### Calculated values of elastic constant C12 and minimum optical phonon frequency across crystals that contain molybdenum

Using PBEsol as implemented in SIESTA, we computed the elastic constant C12 and minimum optical phonon frequency of 11 crystals that contain molybdenum. The table below summarizes these values.

```
crystal           structure  C12 (GPa)  min. optical phonon at Γ (cm⁻¹)
AgMo3            Cu3Au type        218                           157.89
TiMoN2                P-3m1        199                           232.21
Al3Mo                I4/mmm        188                           199.11
ZrMoN2               P4/mmm        325                          -117.29
HfMo2           cubic Laves        174                           140.17
HfMoN2                P-6m2        186                           156.58
HfMoN2                P-3m1        179                           155.51
TiMoN2                P-6m2        207                           245.68
AgMoO3     cubic perovskite        133                            91.13
TiNb2MoN4              P3m1        212                           140.15
AlOs2Mo             Heusler        242                           178.18
```

Within this table, the minimum optical phonon frequency and the elastic constant C12 show no clear relation to each other. Of all the entries, ZrMoN2 reaches the highest elastic constant C12, 325 GPa, whereas AgMoO3 shows the lowest, 133 GPa.

A negative entry among the phonon frequencies listed here denotes an imaginary frequency, and its presence shows that the crystal is not stable in the given structure.